For 10 crystals of space group Fddd, the table gives the band gap and density. The values come from calculations with PBEsol, carried out in VASP 6.6.1.

| crystal | band gap (eV) | density (g/cm³) |
|---|---|---|
| TiSi2 | 0.000 | 4.17 |
| LiMnO2 | 0.864 | 4.33 |
| K2VAgS4 | 1.271 | 3.01 |
| Cs2NaTaS4 | 2.781 | 3.59 |
| Al2Co | 0.000 | 4.62 |
| HfSi2 | 0.000 | 8.26 |
| VSn2 | 0.000 | 8.13 |
| Na2Pd3Se4 | 0.391 | 5.72 |
| AgAuTe | 0.000 | 9.41 |
| ZrSi2 | 0.000 | 5.03 |

The density is highest for AgAuTe (9.41 g/cm³). It is lowest for K2VAgS4 (3.01 g/cm³). The density and the band gap broadly run in opposite directions. Na2Pd3Se4 and TiSi2 form an exception. The density of Na2Pd3Se4 (5.72 g/cm³) is higher than that of TiSi2 (4.17 g/cm³). Even so, the band gap of Na2Pd3Se4 (0.391 eV) is larger than that of TiSi2 (0.000 eV). The series TiSi2 4.17 g/cm³, ZrSi2 5.03 g/cm³, HfSi2 8.26 g/cm³ replaces one element by its heavier homologues. Each replacement raises the density.

With PBEsol, calculated band gaps usually fall below the measured values.